## Films that contain arsenic: net spin moment per atom and work function

The table lists the net spin moment per atom and work function of 6 films that contain arsenic, calculated with r2SCAN in the unnamed code. All structures used here had first been relaxed with PBE.

```
crystal          crystal structure                     film  net moment per atom (μB)  work function (eV)
MnCuAs(010)                   Pnma                    7.4 Å                      1.38                 4.4
Mn4Al2SbAs(100)                  –  10 Å, As at the surface                      1.58                 4.2
Mn2AlAs(100)                  P2_1                    4.7 Å                      1.65                 4.2
FeMoAs2(100)                Pmn2_1                   10.0 Å                      0.67                 4.5
CrAs(010)                     Pnma                    3.6 Å                      1.50                 5.3
GdCuAs2(100)                P4/nmm                    7.9 Å                      1.76                 4.0
```

As a tendency, the work function decreases as the net spin moment per atom increases, so crystals with a larger net spin moment per atom mostly show a smaller work function. The tendency does not hold for CrAs(010) and MnCuAs(010). Although the net spin moment per atom of CrAs(010) is larger (1.50 μB against 1.38 μB), its work function is larger (5.3 eV against 4.4 eV). The net spin moment per atom of GdCuAs2(100), 1.76 μB, is the largest value in the table, and that of FeMoAs2(100), 0.67 μB, is the smallest.